## Computed maximum atomic spin moment and density of states near the Fermi level for a set of crystals of three elements

The following table reports calculated maximum atomic spin moment and density of states near the Fermi level for 12 crystals of three elements. The calculations were made with LDA, and GPAW was used throughout. All structures used here were first relaxed with PBEsol. The column of mean atomic mass is derived from the chemical formulae rather than from the calculations.

| crystal | structure | max. spin moment of an atom (μB) | DOS within 0.2 eV of the Fermi level (states/eV per atom) | mean atomic mass (u) |
|---|---|---|---|---|
| CoNi2Rh | Heusler | 1.7 | 1.8 | 69.8 |
| NiAgRh6 | P-6m2 | 0.9 | 1.8 | 98.0 |
| Co5CuSn2 | Pmm2 | 1.0 | 1.5 | 74.5 |
| CoNiPd2 | P-6m2 | 1.9 | 1.3 | 82.6 |
| VPd4Ge | P-6m2 | 1.2 | 1.0 | 91.5 |
| Fe3Co4Pd | Pm | 2.6 | 1.0 | 63.7 |
| Co6NiAg | P-6m2 | 1.7 | 0.9 | 65.0 |
| MnFePd6 | Fm-3m | 3.6 | 0.9 | 93.7 |
| Mn2CoGe | F-43m | 2.5 | 0.9 | 60.4 |
| Co6NiPt | P-6m2 | 1.7 | 0.7 | 75.9 |
| MnNi2Sb | P6_3/mmc | 3.4 | 0.7 | 73.5 |
| MnCuF4 | Cmmm | 4.0 | 0.4 | 32.4 |

At the upper end of the range in maximum atomic spin moment stands MnCuF4, with 4.0 μB. At the lower end stands NiAgRh6, with 0.9 μB. The density of states near the Fermi level generally decreases as the maximum atomic spin moment increases. Where the maximum atomic spin moment is larger, the density of states near the Fermi level is for the most part lower. Compare Fe3Co4Pd and Co6NiPt: the maximum atomic spin moment is larger for Fe3Co4Pd (2.6 μB against 1.7 μB), whereas the density of states near the Fermi level of Fe3Co4Pd is higher (1.0 states/eV per atom against 0.7 states/eV per atom). This does not follow the tendency. The 4 crystals that contain manganese have a mean maximum atomic spin moment of 3.4 μB, while the remaining crystals have a mean of 1.6 μB.